**Computed density and volume per atom in crystals that contain vanadium**

For 13 crystals that contain vanadium I calculated the density and volume per atom with LDA, using GPAW. The results are in the table.

| crystal | structure | density (g/cm³) | volume per atom (Å³) |
|---|---|---|---|
| VSn4SeS9 | P3m1 | 4.8 | 20.798 |
| ScVSi2 | Pmn2_1 | 4.3 | 14.679 |
| VMoGe4 | Cmmm | 8.5 | 14.255 |
| VPt2Si3 | Pmc2_1 | 10.5 | 13.870 |
| VAl | P4/mmm | 4.8 | 13.542 |
| VPt | Pmma | 15.1 | 13.484 |
| TiVSi4 | Amm2 | 4.5 | 13.082 |
| V3Ir | Pm-3n | 11.1 | 12.915 |
| YVO4 | I4_1/amd | 4.5 | 12.630 |
| V3As | Pm-3n | 7.6 | 12.467 |
| Y2VPO8 | I-4m2 | 4.4 | 12.102 |
| V3Al3N8 | P-6 | 3.4 | 12.076 |
| VW2N3 | R32 | 13.7 | 9.303 |

Across these crystals, knowing the density told little about the volume per atom. Taking the mean atomic mass in u and dividing by the volume per atom in Å³ gives the density once the result is multiplied by 1.6605, which converts it to g/cm³. The lowest density belonged to V3Al3N8 (3.4 g/cm³) and the highest density to VPt (15.1 g/cm³).

Volumes from LDA are usually slightly below measured values, so the densities were probably a bit too high.